## The calculated gap between filled and empty levels and maximum atomic spin moment of a set of copper-doped crystals that contain oxygen

For each of 7 copper-doped crystals that contain oxygen, the table gives the gap between filled and empty levels and maximum atomic spin moment, computed with r2SCAN using the unnamed code. The crystal structures had already been relaxed with PBEsol before these calculations were made.

| crystal | crystal structure | defect | gap between filled and empty levels (eV) | max. spin moment of an atom (μB) |
|---|---|---|---|---|
| Zr2HfSnS2O6 | Fmm2 | Cu-doped, cell of 24 atoms | 0.9 | 0.61 |
| Zn2CdO3 | Imm2 | Cu-doped, cell of 30 atoms | 0.1 | 0.65 |
| ZnCdO2 | Pmn2_1 | Cu-doped, cell of 32 atoms | 0.1 | 0.66 |
| MgTiGeO5 | Amm2 | Cu-doped, cell of 48 atoms | 1.3 | 0.66 |
| HfO2 | Pca2_1 | Cu-doped, cell of 24 atoms | 0.5 | 0.40 |
| Mg4ZnO5 | C2/m | Cu-doped, cell of 50 atoms | 0.8 | 0.67 |
| MgZn2O3 | Cm | Cu-doped, cell of 36 atoms | 0.5 | 0.67 |

The maximum atomic spin moment of Cu-doped MgTiGeO5 (0.66 μB) is close to that of Cu-doped MgZn2O3 (0.67 μB), but the gap between filled and empty levels is not: 1.3 eV for Cu-doped MgTiGeO5, 0.5 eV for Cu-doped MgZn2O3. The maximum atomic spin moment and the gap between filled and empty levels show no clear relation to each other here.